Values of band gap, ionisation energy and electron affinity are given for 7 films that contain sulfur. They were obtained from optB86b-vdW calculations run in VASP 6.6.1. Structures: relaxed with PBE prior to these calculations.

| crystal | crystal structure | film | band gap (eV) | ionisation energy (eV) | electron affinity (eV) |
|---|---|---|---|---|---|
| La2SO2(11-20) | P-3m1 | 4.1 Å | 2.619 | 4.8 | 2.1 |
| SnPb2S3(010) | P2_1/m | 8.4 Å | 1.338 | 4.8 | 3.5 |
| Pb5TeS4(11-20) | R-3m | 8.6 Å | 1.248 | 4.9 | 3.6 |
| SnS(010) | Pnma | 4.0 Å | 1.212 | 5.2 | 4.0 |
| Cd2SeS(11-20) | R-3m | 4.0 Å | 0.973 | 5.5 | 4.5 |
| Sn2PbS3(10-10) | P-3m1 | 14.5 Å | 0.745 | 5.0 | 4.2 |
| Nb2S5(100) | C2 | 19.5 Å | 0.627 | 6.4 | 5.8 |

The band gap is largest for La2SO2(11-20) and smallest for Nb2S5(100), at 2.619 eV and 0.627 eV respectively. The table shows a broad inverse relation between electron affinity and band gap: a larger electron affinity usually accompanies a smaller band gap. Counter to this, Cd2SeS(11-20) combines a larger electron affinity than Sn2PbS3(10-10) (4.5 eV against 4.2 eV) with a larger band gap (0.973 eV against 0.745 eV).